Each row of the table belongs to one of 6 crystals of three elements and shows its Poisson's ratio, volume per atom and Young's modulus, as UPET 0.3.1 calculates them with PET-OMat-S.

| crystal | structure | Poisson's ratio | volume per atom (Å³) | Young's modulus (GPa) |
|---|---|---|---|---|
| AlCu2Ag | F-43m | 0.4001 | 14.0 | 69.7 |
| MnCuPd2 | Pmmm | 0.3433 | 14.3 | 130.7 |
| Ti3TaMn4 | C2/m | 0.3376 | 13.6 | 174.6 |
| Fe3NiPt2 | C2/m | 0.3164 | 13.2 | 196.0 |
| Y5Al3N8 | C2/m | 0.2146 | 13.0 | 184.2 |
| MnFe3B2 | Fmm2 | 0.1814 | 9.0 | 297.1 |

In most cases, a crystal with a higher Poisson's ratio also shows a larger volume per atom. The tendency does not hold for AlCu2Ag and MnCuPd2. Although AlCu2Ag has a higher Poisson's ratio (0.4001 against 0.3433), its volume per atom is smaller than that of MnCuPd2 (14.0 Å³ against 14.3 Å³). The lowest Poisson's ratio belongs to MnFe3B2 (0.1814), the highest Poisson's ratio to AlCu2Ag (0.4001).